# Sheets that contain oxygen: computed band gap, ionisation energy and electron affinity

For 9 sheets that contain oxygen, the band gap, ionisation energy and electron affinity given here come from LDA calculations run in Quantum ESPRESSO. Structures used here come from an earlier relaxation with rev-vdW-DF2.

| crystal | form | band gap (eV) | ionisation energy (eV) | electron affinity (eV) |
|---|---|---|---|---|
| MoO3 | single layer | 1.6 | 8.74 | 7.12 |
| WBr2O2 | 2 layers | 0.5 | 6.96 | 6.41 |
| PbHClO | single layer | 3.3 | 6.24 | 2.98 |
| ZnPtO2 | 3 layers | 0.7 | 6.00 | 5.34 |
| PdSeO3 | single layer | 1.0 | 5.47 | 4.44 |
| CrBrO | 2 layers | 0.2 | 5.29 | 5.11 |
| SnPbO2 | 4 layers | 0.9 | 5.00 | 4.14 |
| SnO | 4 layers | 0.5 | 4.53 | 4.06 |
| PbO | 4 layers | 1.5 | 4.45 | 2.92 |

As a rule, though not strictly, ionisation energies and electron affinities rise together in this table. PbHClO and CrBrO go against this tendency: PbHClO has the higher ionisation energy (6.24 eV against 5.29 eV), yet its electron affinity is smaller (2.98 eV against 5.11 eV). The electron affinity ranges from 2.92 eV for PbO to 7.12 eV for MoO3.